## Calculated density and mean nearest-neighbour distance of crystals of space group P-3m1

For 13 crystals of space group P-3m1, density and mean nearest-neighbour distance were computed at the PET-OMAD-S level using UPET and are summarized in the table. Mean atomic mass is determined by the formula and was not computed.

```
crystal     density (g/cm³)  mean nearest-neighbour distance (Å)  mean atomic mass (u)
Sc3AuRh2                8.7                                 2.76                  89.6
Hf3TiAl2C2              8.8                                 2.39                  82.7
ScNbTe2                 7.3                                 2.83                  98.3
Pb3SeS2                 8.0                                 2.98                 127.4
Y3AgIr2                10.3                                 2.95                 126.5
Ca3Tl2Cd                6.5                                 3.27                 106.9
ZrCu2N2                 7.6                                 2.12                  49.3
SiGe2                   4.4                                 2.40                  57.8
ZrNb2N3                 8.1                                 2.21                  53.2
CuPtSb2                10.5                                 2.67                 125.5
Li13Al5                 1.3                                 2.70                  12.5
YNbBe2Si2               4.9                                 2.36                  42.7
CaLa2Hf                 6.5                                 3.36                 124.1
```

A larger mean nearest-neighbour distance is mostly accompanied by a higher mean atomic mass. Compared with CuPtSb2, ScNbTe2 has a larger mean nearest-neighbour distance (2.83 Å against 2.67 Å), while its mean atomic mass is lower (98.3 u against 125.5 u). For CuPtSb2 and Li13Al5, mean nearest-neighbour distance agrees closely (2.67 Å against 2.70 Å), but mean atomic mass does not (125.5 u against 12.5 u).